# Band gap and energy above the bulk of sheets that contain tin

Values of band gap and energy above the bulk for 10 sheets that contain tin are given below. They were calculated with GPAW at the r2SCAN+D3(BJ) level.

| crystal | form | band gap (eV) | energy above the bulk (J/m²) |
|---|---|---|---|
| ZnSn5O6 | 2 layers | 1.36 | 0.45 |
| MgSn3O4 | single layer | 3.04 | 0.41 |
| NbSnS4 | single layer | 0.00 | 0.36 |
| VSn2Se6 | single layer | 0.00 | 0.33 |
| Pt2Sn2SeS7 | 2 layers | 1.55 | 0.32 |
| TiSn2Se3S3 | 3 layers | 0.18 | 0.32 |
| GeSnSe4 | 2 layers | 0.32 | 0.32 |
| HfSnSe4 | single layer | 0.00 | 0.30 |
| ZrSnS4 | single layer | 0.67 | 0.30 |
| Sn3TeSe8 | 2 layers | 0.34 | 0.29 |

The mean band gap is 0.40 eV for crystals that contain selenium, of which there are 6. For the rest it is 1.27 eV. No clear link between the band gap and the energy above the bulk is seen here.